Here we collect calculated density and volume per atom for 17 crystals that contain magnesium. The calculations used PET-OMat-S and were run in UPET 0.3.1. The mean atomic mass is included for reference. It is fixed by the formula, not computed.

| crystal | density (g/cm³) | volume per atom (Å³) | mean atomic mass (u) |
|---|---|---|---|
| MgAg2 (Cmcm) | 7.3 | 18.2 | 80 |
| MgCo3C (Pm-3m) | 6.6 | 10.7 | 43 |
| MgTiPtO4 (Imma) | 6.4 | 12.3 | 47 |
| Sr2MgWO6 (Fm-3m) | 6.2 | 12.9 | 48 |
| MgSb2 (P2_1/m) | 5.4 | 27.3 | 89 |
| MgCuO2 (R-3m) | 5.1 | 9.7 | 30 |
| Mg3Zn2O5 (I4/mmm) | 4.8 | 9.9 | 28 |
| MgGeAs2 (I-42d) | 4.0 | 25.6 | 62 |
| LiMg2Pd (Heusler) | 3.9 | 17.1 | 40 |
| Mg7ZnO8 (P2/m) | 3.9 | 9.7 | 23 |
| MgMnSe2 (Cm) | 3.7 | 26.3 | 59 |
| LaMg2 (P6_3/mmc) | 3.7 | 28.2 | 63 |
| YMg (P-6m2) | 3.3 | 28.5 | 57 |
| Mg3Se2S (Cmc2_1) | 2.8 | 25.6 | 44 |
| Mg2SO (P4/mmm) | 2.8 | 14.1 | 24 |
| CaMgHN (Imma) | 2.4 | 13.7 | 20 |
| LiMg14Sn (Amm2) | 2.1 | 22.5 | 29 |

Crystals with a higher mean atomic mass mostly have a larger volume per atom as well, though this is a tendency and not a strict rule. Compare MgTiPtO4 with LiMg14Sn. Although MgTiPtO4 has the higher mean atomic mass (47 u versus 29 u), its volume per atom of 12.3 Å³ is smaller than the 22.5 Å³ of LiMg14Sn.